# How crystals that contain nickel compare in bulk modulus, Poisson's ratio, maximum zone-centre phonon frequency without LO shift and formation energy

Calculations with PET-OMat-S in UPET 0.3.1 supply the bulk modulus, Poisson's ratio, maximum zone-centre phonon frequency without LO shift and formation energy of 9 crystals that contain nickel, which the following table sets side by side.

```
crystal     structure  bulk modulus (GPa)  Poisson's ratio  max. phonon at Γ, no LO shift (cm⁻¹)  formation energy (eV/atom)
Co5NiAg6         P3m1              123.59           0.3520                                265.60                       0.294
Al2NiCu          Imm2              119.15           0.2418                                378.78                      -0.322
Zr2InCdNi        Cmmm               95.15           0.2977                                255.96                      -0.305
Co7Ni            Pmm2              155.37           0.2463                                272.54                      -0.005
Ni3RuSi4           Pm              178.72           0.2854                                443.23                      -0.515
Ni6SiS2          I4mm              149.47           0.3198                                441.63                      -0.372
AlNiCu2          P2/m              149.23           0.3416                                327.82                      -0.251
Al4NiPtIr2         Pm              180.12           0.3149                                380.26                      -0.802
Co3Ni2Ru3        Pmm2              206.19           0.2546                                254.96                       0.130
```

Knowing the bulk modulus of a crystal here tells us little about its formation energy. Co3Ni2Ru3 has the highest bulk modulus in the table, 206.19 GPa, while Zr2InCdNi has the lowest, 95.15 GPa.